**Crystals of three elements: elastic constant C11, elastic constant C44, mean nearest-neighbour distance and entropy at 298 K**

Below are calculated elastic constant C11, elastic constant C44, mean nearest-neighbour distance and entropy at 298 K for 13 crystals of three elements. Method: PET-OMAD-S, program: UPET 0.3.1.

```
crystal	structure	C11 (GPa)	C44 (GPa)	mean nearest-neighbour distance (Å)	entropy at 298 K (J/(K·mol of atoms))
MgSiO3	R-3	427	103.2	1.8182	11
MgSiSe3	R-3	122	26.5	2.4906	31
In4BiP3	I-42m	74	33.3	2.5917	37
CdSnO3	R-3	248	27.7	2.0921	23
ScAl2N3	I-4m2	318	79.0	1.9410	13
BiAsO4	I4_1/a	201	40.4	1.8516	22
AlInO3	R3c	363	88.9	1.9337	16
InAlSb2	R3m	84	22.0	2.7045	38
YB2C2	P4/mbm	520	91.8	1.7470	12
BiVO4	I4_1/a	200	46.4	1.8402	23
NaInSe2	R-3m	81	22.7	2.8240	40
AlIn3As4	I-42m	79	35.4	2.5306	37
Ga2PN	P-4m2	224	79.0	2.0965	22
```

NaInSe2 has the highest entropy at 298 K in the table at 40 J/(K·mol of atoms), and MgSiO3 the lowest at 11 J/(K·mol of atoms). Entropy at 298 K and elastic constant C11 tend to move in opposite directions here. The crystals with a higher entropy at 298 K mostly show a lower elastic constant C11. This does not hold for CdSnO3 and BiAsO4, though: the entropy at 298 K of CdSnO3 is higher (23 J/(K·mol of atoms) compared with 22 J/(K·mol of atoms)), yet its elastic constant C11 is higher than that of BiAsO4 (248 GPa compared with 201 GPa). 5 of the crystals contain indium. Their entropy at 298 K averages 34 J/(K·mol of atoms), while the others come to 20 J/(K·mol of atoms).